# Calculated density of states near the Fermi level and substitution energy for silicon-doped crystals

All values of density of states near the Fermi level and substitution energy in this table come from PBEsol calculations performed with the unnamed plane-wave code on 8 silicon-doped crystals.

| crystal | crystal structure | defect | DOS within 0.4 eV of the Fermi level (states/eV per atom) | substitution energy (eV) |
|---|---|---|---|---|
| Sc2C | CdI2 type | Si-doped, cell of 27 atoms | 0.852 | 1.57 |
| TiAl | P4/mmm | Si-doped, cell of 32 atoms | 0.840 | -0.57 |
| AlCo | CsCl type | Si-doped, cell of 32 atoms | 0.561 | -0.13 |
| Nb5C2N3 | P-6m2 | Si-doped, cell of 40 atoms | 0.458 | 3.05 |
| CrMoCN | P-6m2 | Si-doped, cell of 32 atoms | 0.426 | 2.25 |
| AlAs | rock salt | Si-doped, cell of 32 atoms | 0.373 | 0.76 |
| SrCu2Sb2 | Cmme | Si-doped, cell of 30 atoms | 0.295 | 0.33 |
| GaIn2AsN2 | Imm2 | Si-doped, cell of 30 atoms | 0.111 | 0.39 |

For these entries, knowing the density of states near the Fermi level does not allow the substitution energy to be judged in any clear way. Across the table, the substitution energy ranges from -0.57 eV for Si-doped TiAl to 3.05 eV for Si-doped Nb5C2N3. A mean substitution energy of 2.29 eV is found for the 3 entries that contain carbon, while the remaining entries give 0.16 eV. The crystals Si-doped Sc2C and Si-doped TiAl have almost the same density of states near the Fermi level, 0.852 states/eV per atom and 0.840 states/eV per atom, but clearly different values of substitution energy, 1.57 eV and -0.57 eV.

All defects are treated as neutral. Their energies are given for atoms exchanged with the pure elements.